### Bulk modulus and shear modulus: calculated values for crystals that contain antimony

The table lists the bulk modulus and shear modulus of 11 crystals that contain antimony, calculated with PET-MAD-S 1.6 in UPET.

| crystal | structure | bulk modulus (GPa) | shear modulus (GPa) |
|---|---|---|---|
| Ga2InSb3 | I-4m2 | 45.4 | 25.45 |
| Al6Sb3AsP2 | P31m | 61.9 | 32.99 |
| GaInSb2 | R-3m | 53.4 | 22.90 |
| Al2In8Sb3AsP6 | Pm | 57.9 | 26.82 |
| Cd2Pb2Sb3P | C2 | 41.2 | 15.88 |
| Au4Pb2SbAsP2 | Cm | 61.2 | 17.52 |
| Ga2InSbAsP | Pmn2_1 | 57.8 | 32.75 |
| AlGa4SbP4 | Cm | 71.2 | 44.11 |
| Al2In2Sb2AsP | Pmm2 | 55.8 | 26.97 |
| Al2GaSb2As5 | Cm | 46.4 | 20.66 |
| InBSbP | P3m1 | 77.2 | 41.90 |

There is a general tendency for the shear modulus to be higher where the bulk modulus is higher. Au4Pb2SbAsP2 and Ga2InSb3 run against this tendency. Although the bulk modulus of Au4Pb2SbAsP2 is higher, 61.2 GPa as against 45.4 GPa, its shear modulus (17.52 GPa) is lower than that of Ga2InSb3 (25.45 GPa). Compare Al6Sb3AsP2 and Au4Pb2SbAsP2. Their bulk moduli, 61.9 GPa and 61.2 GPa, are close, while their shear moduli, 32.99 GPa and 17.52 GPa, differ markedly.